Computed minimum direct gaps for crystals that contain platinum

The table below collects the minimum direct gaps for 12 crystals that contain platinum, computed with G0W0@PBE in VASP 6.6.1. Just so it's clear where the structures come from, they had been relaxed with PBE beforehand, not with the method used for these values. Unlike the other columns, the mean atomic mass follows from the formula alone.

```
crystal	minimum direct gap (eV)	mean atomic mass (u)
Ag2PtF6 (P-3m1)	4.12	58.31
Cs2PtI3Cl3 (R3m)	3.20	105.33
ZrPtSi (half-Heusler)	2.42	104.80
HfPtSn (half-Heusler)	2.42	164.09
ZrPtGe (half-Heusler)	2.18	119.64
ZrPtSn (half-Heusler)	2.14	135.00
TiPtGe (half-Heusler)	2.13	105.19
TiPtSn (half-Heusler)	1.78	120.55
HfPtGe (half-Heusler)	1.43	148.73
Zr2NiPtSn2 (R3m)	1.31	112.27
Hf2PdPtSiGe (Pmm2)	1.20	126.53
Ti2PdPtSiGe (Pmm2)	1.07	82.99
```

As for mean atomic mass and minimum direct gap, I can't see a clear link between them in these numbers.